Films with (001) faces: work function and density of states near the Fermi level

For 11 films with (001) faces we computed the work function and density of states near the Fermi level at the PBEsol level in VASP 6.6.1. The results are given in the following table. The crystal structures used here had been relaxed beforehand with PBE.

| crystal | crystal structure | film | work function (eV) | DOS within 0.2 eV of the Fermi level (states/eV per atom) |
|---|---|---|---|---|
| Zr2Hf3C5(001) | – | 12 Å, Zr at the surface | 4.057 | 0.157 |
| ZrC(001) | – | 9 Å, Zr at the surface | 3.995 | 0.177 |
| WO2(001) | P4_2/mnm | 4.1 Å | 3.322 | 0.287 |
| Al2Cu2Pt(001) | C2/m | 8.9 Å | 3.871 | 0.323 |
| ZrHfN2(001) | I4_1/amd | 6.8 Å | 2.360 | 0.360 |
| TaAl12(001) | Im-3 | 7.7 Å | 4.212 | 0.404 |
| NiGe(001) | Pnma | 8.8 Å | 4.566 | 0.507 |
| MoO2(001) | P4_2/mnm | 8.0 Å | 4.109 | 0.582 |
| WSiGe(001) | Cmcm | 11.6 Å | 4.474 | 0.632 |
| VAs(001) | Pnma | 9.4 Å | 4.694 | 0.972 |
| TiCu(001) | P4/nmm | 11.8 Å | 4.200 | 1.148 |

Of all the crystals listed, VAs(001) has the largest work function at 4.694 eV, while ZrHfN2(001) has the smallest at 2.360 eV. The work function and the density of states near the Fermi level mostly move together here. A crystal with a larger work function usually also has a higher density of states near the Fermi level. For Zr2Hf3C5(001) against ZrHfN2(001) it works the other way: the larger work function belongs to Zr2Hf3C5(001) (4.057 eV against 2.360 eV), but the density of states near the Fermi level of Zr2Hf3C5(001) is lower (0.157 states/eV per atom against 0.360 states/eV per atom). The work function barely differs between TaAl12(001) (4.212 eV) and TiCu(001) (4.200 eV), yet the density of states near the Fermi level is 0.404 states/eV per atom for the first and 1.148 states/eV per atom for the second.